### Computed mean nearest-neighbour distance, maximum zone-centre phonon frequency without LO shift and Poisson's ratio across crystals that contain boron

Below are 7 crystals that contain boron with their mean nearest-neighbour distance, maximum zone-centre phonon frequency without LO shift and Poisson's ratio, as calculated in UPET 0.3.1 with PET-OMat-S+D3(BJ).

| crystal | mean nearest-neighbour distance (Å) | max. phonon at Γ, no LO shift (cm⁻¹) | Poisson's ratio |
|---|---|---|---|
| GaB3P2N2 (Imm2) | 1.703 | 1166.2 | 0.2720 |
| AlB3P2N2 (Imm2) | 1.702 | 1166.4 | 0.2679 |
| Al2Ga2BP5 (R3m) | 2.234 | 711.1 | 0.2684 |
| AlB5As3N3 (C2) | 1.637 | 1268.1 | 0.2303 |
| In2BAs2P (I-4m2) | 2.362 | 538.1 | 0.3032 |
| In2B3PN4 (Imm2) | 1.833 | 909.2 | 0.2994 |
| InB5N6 (P-62m) | 1.518 | 1531.8 | 0.2667 |

Of all crystals in the table, In2BAs2P has the highest Poisson's ratio (0.3032) and AlB5As3N3 the lowest Poisson's ratio (0.2303). On the whole, the mean nearest-neighbour distance and the Poisson's ratio go up together: a larger mean nearest-neighbour distance tends to come with a higher Poisson's ratio.

The trend breaks for Al2Ga2BP5 and GaB3P2N2. Al2Ga2BP5 has a mean nearest-neighbour distance of 2.234 Å and GaB3P2N2 one of 1.703 Å, yet the Poisson's ratio is 0.2684 for Al2Ga2BP5 and 0.2720 for GaB3P2N2, so lower for Al2Ga2BP5. The 3 crystals that contain indium have a mean Poisson's ratio of 0.2898, the others one of 0.2597.